Fermi velocity and shear modulus of crystals that contain titanium

The table below has 9 crystals that contain titanium in it. The columns are Fermi velocity and shear modulus. None of it is measured. It all comes from PBE runs in CP2K.

```
crystal,mean Fermi velocity (×10⁵ m/s),shear modulus (GPa)
TiGe (rock salt),3.495,27.89
TiTaC2 (P4/mmm),6.937,219.52
TiAl3 (I4/mmm),4.606,87.75
Ti2NbPt (Heusler),2.741,67.49
TiNbPC (P4/mmm),5.838,124.26
TiSi (rock salt),3.460,25.18
TiNbRu2 (Heusler),3.301,66.19
Ti3Ag (Cu3Au type),1.484,15.87
TiAg3 (Cu3Au type),2.484,19.94
```

Put the shear modulus next to the Fermi velocity. Mostly, when one goes up, so does the other. Here's an exception. The shear modulus of Ti2NbPt, 67.49 GPa, is higher than the 27.89 GPa of TiGe. Even so, the Fermi velocity of Ti2NbPt is lower: 2.741 ×10⁵ m/s, where TiGe has 3.495 ×10⁵ m/s. For the Fermi velocity, the two ends are TiTaC2 at 6.937 ×10⁵ m/s and Ti3Ag at 1.484 ×10⁵ m/s.